We calculated the elastic constant C13, transverse speed of sound and formation energy of 12 crystals of four elements with PBEsol in VASP 6.6.1, and the table collects the results.

| crystal | C13 (GPa) | transverse speed of sound (km/s) | formation energy (eV/atom) |
|---|---|---|---|
| Al4Bi2SbAs (P-42m) | 39 | 2.293 | -0.05 |
| In2CdSiAs4 (I-42m) | 49 | 2.326 | -0.14 |
| Ga3In3AsP5 (P3m1) | 38 | 2.870 | -0.26 |
| GaAgHg2S4 (I-42m) | 58 | 1.700 | -0.35 |
| Cd3HgSe3S (R3m) | 39 | 1.579 | -0.47 |
| TiNbAlC (P-6m2) | 96 | 4.744 | -0.71 |
| MgZnCd2Se4 (R3m) | 37 | 1.856 | -0.73 |
| Al4CSN2 (I-42m) | 119 | 5.483 | -0.91 |
| Be2AlCuS4 (I-42m) | 74 | 3.988 | -0.94 |
| Y2ScAlN4 (R-3m) | 96 | 4.674 | -1.67 |
| AlGaIn2O6 (R-3) | 70 | 3.609 | -2.03 |
| BaLi2Ta2O7 (I4/mmm) | 65 | 3.367 | -2.88 |

Crystals with a higher elastic constant C13 mostly have a higher transverse speed of sound as well. For GaAgHg2S4 and Ga3In3AsP5, the elastic constant C13 is 58 GPa and 38 GPa, and the transverse speed of sound is 1.700 km/s and 2.870 km/s. Here the crystal with the higher elastic constant C13 has the lower transverse speed of sound, against the tendency. Averaged over the 6 crystals that contain aluminium, the transverse speed of sound is 4.132 km/s. For the remaining crystals the mean is 2.283 km/s. Among these crystals, Cd3HgSe3S has the lowest transverse speed of sound, 1.579 km/s, while that of Al4CSN2 is highest, 5.483 km/s.